# Films that contain tellurium, calculated surface energy, band gap and electron affinity

I calculated the surface energy, band gap and electron affinity for 12 films that contain tellurium with PBE, using GPAW 26.7.0 with local orbitals, and list the results below.

| crystal | crystal structure | film | surface energy (J/m²) | band gap (eV) | electron affinity (eV) |
|---|---|---|---|---|---|
| TeO2(010) | P2_12_12_1 | 10.2 Å | 0.4 | 2.8 | 2.406 |
| ZnCdTe2(11-20) | P3m1 | 4.5 Å | 0.2 | 2.6 | 2.903 |
| MgTe(110) | zinc blende | 11.5 Å | 0.4 | 2.4 | 3.403 |
| Cd3Te2Se(11-20) | P3m1 | 6.9 Å | 0.3 | 1.5 | 3.902 |
| BeCdHgTe3(11-20) | P3m1 | 8.9 Å | 0.2 | 1.3 | 3.874 |
| In2Sb2Te5Se(010) | Cm | 8.5 Å | 0.2 | 1.2 | 3.724 |
| SnPbTeS(010) | Cm | 8.8 Å | 0.3 | 1.0 | 3.407 |
| GeSnTeS(11-20) | R3m | 8.3 Å | 0.3 | 0.9 | 3.762 |
| Ge3TeSeS(010) | Cm | 10.0 Å | 0.3 | 0.8 | 4.072 |
| GeTe(11-20) | R3m | 10.6 Å | 0.4 | 0.7 | 4.019 |
| Sn2TeS3(010) | Imm2 | 8.0 Å | 0.2 | 0.5 | 5.027 |
| PtTeSe(11-20) | P-3m1 | 3.9 Å | 0.5 | 0.3 | 4.395 |

- The band gap is largest for TeO2(010) and smallest for PtTeSe(11-20).
- On the whole, the electron affinity falls as the band gap rises, though not for every pair.
- Cd3Te2Se(11-20) and SnPbTeS(010) go against this: Cd3Te2Se(11-20) has the larger band gap of the two (1.5 eV against 1.0 eV), yet its electron affinity is larger (3.902 eV against 3.407 eV).